Below are formation energies of 13 crystals that contain indium, calculated with PBE using VASP 6.6.1. Mean atomic masses come straight from the formulas, not from the calculations.

| crystal | structure | formation energy (eV/atom) | mean atomic mass (u) |
|---|---|---|---|
| In12Fe5Co2 | P-1 | 0.16 | 93 |
| InAu2SnSb2 | R3m | -0.07 | 145 |
| In7Ni4Sb | R3m | -0.14 | 97 |
| In2Ni3Sb2 | Cm | -0.19 | 93 |
| GaIn5SbAs4P | Cm | -0.21 | 91 |
| Zr2Al3In3 | P-4m2 | -0.25 | 76 |
| Al3InSb2P2 | Pmm2 | -0.26 | 63 |
| AlIn2B5N8 | P3m1 | -0.27 | 26 |
| AlGa2InP4 | Pm | -0.40 | 51 |
| ScGa3In2N6 | Cm | -0.42 | 47 |
| Al7Ga2InP10 | Pm | -0.54 | 38 |
| Y2InN3 | I4/mmm | -1.05 | 56 |
| InHF2 | P4/mmm | -1.56 | 38 |

Formation energy ranges from -1.56 eV/atom for InHF2 up to 0.16 eV/atom for In12Fe5Co2. As a rule, the entries with a higher mean atomic mass are also those with a higher formation energy. Compare Y2InN3 with AlIn2B5N8. Y2InN3 has the higher mean atomic mass, 56 u against 26 u, and still its formation energy of -1.05 eV/atom is lower than the -0.27 eV/atom of AlIn2B5N8.